Calculated formation energy, mean nearest-neighbour distance and density of crystals of three elements

Calculated values (PET-OMat-S, UPET 0.3.1) of the formation energy, mean nearest-neighbour distance and density are listed for 6 crystals of three elements.

| crystal | formation energy (eV/atom) | mean nearest-neighbour distance (Å) | density (g/cm³) |
|---|---|---|---|
| Nb3Cr3Ga2 (R32) | -0.0240 | 2.52 | 8.012 |
| YIn3N4 (P2_1/m) | -0.2658 | 2.34 | 7.537 |
| La4S3N2 (Pnnm) | -1.9768 | 2.58 | 5.218 |
| MgSiSe3 (R-3) | -0.5814 | 2.52 | 4.420 |
| Sc3InN4 (P-43m) | -1.2434 | 2.13 | 4.231 |
| CsCoCl3 (P6_3/mmc) | -1.3727 | 2.70 | 3.479 |

Crystals with a higher formation energy mostly have a higher density as well. This does not hold for Sc3InN4 and La4S3N2. The formation energy of Sc3InN4, -1.2434 eV/atom, exceeds the -1.9768 eV/atom of La4S3N2, but the density of Sc3InN4 is lower: 4.231 g/cm³ against 5.218 g/cm³. Range of the formation energy: from -1.9768 eV/atom for La4S3N2 to -0.0240 eV/atom for Nb3Cr3Ga2.